# Results for point defects in crystals that contain fluorine: maximum gap near the Fermi level and maximum atomic spin moment

We calculate the maximum gap near the Fermi level and maximum atomic spin moment of 6 point defects in crystals that contain fluorine with revPBE, using SIESTA, and collect the values in the table below. The calculations start from crystal structures relaxed with PBEsol.

| crystal | crystal structure | defect | max. gap near the Fermi level (eV) | max. spin moment of an atom (μB) |
|---|---|---|---|---|
| MnNiF4 | Cmmm | Mn vacancy, cell of 23 atoms | 0.6 | 4.416 |
| CsBrF4 | Immm | S-doped, cell of 24 atoms | 1.4 | 0.605 |
| CsNiF3 | P6_3/mmc | Cs vacancy, cell of 29 atoms | 1.6 | 1.735 |
| KMgF3 | cubic perovskite | Sb-doped, cell of 35 atoms | 3.1 | 0.604 |
| MgF2 | Pa-3 | O-doped, cell of 24 atoms | 4.7 | 0.836 |
| Li6MgF8 | Fm-3m | F vacancy (5-fold site), cell of 29 atoms | 5.4 | 0.280 |

The maximum atomic spin moment and the maximum gap near the Fermi level largely run against each other: a larger maximum atomic spin moment usually comes with a smaller maximum gap near the Fermi level. An exception is the Cs vacancy in CsNiF3: its maximum atomic spin moment of 1.735 μB is larger than that of S-doped CsBrF4 (0.605 μB), while its maximum gap near the Fermi level of 1.6 eV is larger than that of S-doped CsBrF4 (1.4 eV). The maximum gap near the Fermi level is largest for the F vacancy in Li6MgF8, at 5.4 eV, and smallest for the Mn vacancy in MnNiF4, at 0.6 eV.